**Crystals that contain sulfur: maximum zone-centre phonon frequency without LO shift and elastic constant C12**

The table below lists the maximum zone-centre phonon frequency without LO shift and elastic constant C12 of 11 crystals that contain sulfur, all calculated with MACE-MPA-0 in MACE 0.3.16.

```
crystal            max. phonon at Γ, no LO shift (cm⁻¹)  C12 (GPa)
CaIrSO2 (P4/mmm)                                 716.93     122.45
VCuSO2 (P4/mmm)                                  597.94      44.31
LiYSO (P3m1)                                     470.22      79.42
Mg2AlCuS4 (I-42m)                                402.18      53.14
LaGdSO2 (P3m1)                                   392.54      75.71
Ti2GaCuS6 (R3)                                   340.69      57.32
Tl2SnBiAsS6 (P3)                                 326.17      22.22
CdZnS2 (P3m1)                                    303.77      44.74
Zn5TeSeS3 (R3m)                                  302.93      42.03
HgPbS2 (P-4m2)                                   216.80      26.57
MgSnTeS (P4/mmm)                                 204.33      43.96
```

The highest elastic constant C12 in the table belongs to CaIrSO2 (122.45 GPa). The lowest belongs to Tl2SnBiAsS6 (22.22 GPa). As a rough rule, crystals with a higher maximum zone-centre phonon frequency without LO shift here also tend to have a higher elastic constant C12, though not in every case.

Compare VCuSO2 with LaGdSO2. Although VCuSO2 has the higher maximum zone-centre phonon frequency without LO shift, 597.94 cm⁻¹ against 392.54 cm⁻¹, its elastic constant C12 of 44.31 GPa is lower than that of LaGdSO2, 75.71 GPa. Among the 4 crystals that contain oxygen, the mean elastic constant C12 is 80.47 GPa. The remaining crystals give 41.43 GPa.